Here are formation energy, density and lattice parameter a for 7 crystals of space group I-42m that contain sulfur. None of these are measured. They were calculated with MACE-MPA-0+D3(BJ) in MACE.

```
crystal	formation energy (eV/atom)	density (g/cm³)	a (Å)
SiGe3S8	-0.455	3.21	4.88
Zn2SeS	-0.770	4.76	5.53
Cu2ZnSnS4	-0.525	4.66	5.40
Si3GeS8	-0.613	2.75	4.80
ZnGa2S4	-0.828	3.82	5.19
ZrHf2SnS8	-1.254	5.64	6.15
Rb3NbS4	-1.180	2.54	6.99
```

The largest lattice parameter a in the table belongs to Rb3NbS4. The smallest belongs to Si3GeS8. There is a tendency here. A higher formation energy mostly means a smaller lattice parameter a. SiGe3S8 and Si3GeS8 are one exception. The formation energy of SiGe3S8 is higher (-0.455 eV/atom against -0.613 eV/atom). But its lattice parameter a is larger (4.88 Å against 4.80 Å).